I calculated the density of states near the Fermi level and density of 8 crystals of space group R3m with PBEsol, using VASP, and the values are collected in the table below.

| crystal | DOS within 0.2 eV of the Fermi level (states/eV per atom) | density (g/cm³) |
|---|---|---|
| Ag3Au3Pb2 | 0.27 | 14.157 |
| NiCu4AgSn2 | 0.31 | 9.498 |
| GaAgSeO | 0.24 | 7.396 |
| ZrTi2MoN4 | 0.47 | 7.001 |
| SrZrNi2Sb2 | 0.20 | 6.940 |
| In5As4N | 0.10 | 5.777 |
| WSi4C5 | 0.17 | 5.464 |
| MgSiSb2 | 0.36 | 4.024 |

I can't find any clear relation between density and density of states near the Fermi level in this table. Among the 3 crystals that contain silver, the mean density is 10.350 g/cm³, compared with 5.841 g/cm³ for the remaining ones.